The 7 crystals of space group Pmn2_1 in the table below were calculated with Stillinger-Weber in LAMMPS, and for each we give the density, transverse speed of sound, Young's modulus and lattice parameter a.

```
crystal     density (g/cm³)  transverse speed of sound (km/s)  Young's modulus (GPa)   a (Å)
Cd2TeS                5.487                             2.234                   69.5  4.3175
HgCdSe2               7.004                             1.869                   63.5  4.2884
Hg2SeS                8.004                             1.632                   57.1  4.2166
Cd2SeS                5.316                             2.602                   89.2  4.2008
ZnCd2TeSeS            5.446                             2.354                   77.4  4.1943
Zn2TeSe               5.471                             2.424                   84.5  4.1552
CdHgS2                6.266                             2.274                   83.3  4.1332
```

The Young's modulus and the transverse speed of sound largely go together in this set: a higher Young's modulus usually comes with a higher transverse speed of sound. CdHgS2 and ZnCd2TeSeS run against this pattern. CdHgS2 has the higher Young's modulus (83.3 GPa vs. 77.4 GPa), and still its transverse speed of sound, 2.274 km/s, is lower than the 2.354 km/s found for ZnCd2TeSeS. Looking at the Young's modulus, the largest value belongs to Cd2SeS (89.2 GPa) and the smallest to Hg2SeS (57.1 GPa).